# Table of gap between filled and empty levels and outward shift of the neighbours for point defects in crystals that contain cadmium

This table reports the gap between filled and empty levels and outward shift of the neighbours of 14 point defects in crystals that contain cadmium, calculated with PBEsol using Quantum ESPRESSO.

```
crystal     crystal structure                                                                               defect  gap between filled and empty levels (eV)  mean outward shift of neighbours (Å)
Zn3CdO4                  P3m1                                    Cd-on-Zn antisite (site 2 of 3), cell of 32 atoms                                      0.05                                 0.169
Cd5HgTeSe5               P3m1                                    Te-on-Se antisite (site 5 of 5), cell of 36 atoms                                      0.00                                 0.139
CaCdF4                   R-3m                                  F vacancy (next to 3 Ca and 1 Cd), cell of 23 atoms                                      0.00                                 0.086
MgZnCdO3               P2_1/m                                                  Zn-on-Mg antisite, cell of 24 atoms                                      0.73                                 0.018
ZnCdSn2O6                  R3                                                  Sn-on-Cd antisite, cell of 40 atoms                                      0.60                                 0.002
CdHg2Te3                 P3m1                                   Cd-on-Te antisite (next to 4 Hg), cell of 24 atoms                                      0.13                                −0.001
Na2Cd3S4                P-43m                                           Na vacancy (site 2 of 2), cell of 35 atoms                                      0.00                                −0.118
Cd2TeSe                   R3m                                                  Se-on-Te antisite, cell of 28 atoms                                      0.17                                −0.136
ZnCd5O6                 P-3m1                                    Zn-on-Cd antisite (site 2 of 3), cell of 36 atoms                                      0.00                                −0.136
Sc2CdO4                spinel                                                  Sc-on-Cd antisite, cell of 28 atoms                                      0.00                                −0.157
Ba3CdF8                    Pm                                            F vacancy (site 6 of 8), cell of 23 atoms                                      0.00                                −0.168
CdHg3Se4                P-42m  Hg vacancy (site 2 of 2), −0.5% biaxial strain in the (001) plane, cell of 31 atoms                                      0.00                                −0.275
Ga2Cd3O6                  R3m                                            O vacancy (site 2 of 6), cell of 32 atoms                                      0.55                                −0.302
CdSbSe3                     –                                                  Sb vacancy, sheet, cell of 29 atoms                                      0.00                                −0.618
```

At the upper end of the range of outward shift of the neighbours lies the Cd-on-Zn antisite in Zn3CdO4 with 0.169 Å, and at the lower end the Sb vacancy in CdSbSe3 with −0.618 Å. Comparing the gap between filled and empty levels with the outward shift of the neighbours across the table reveals no systematic trend.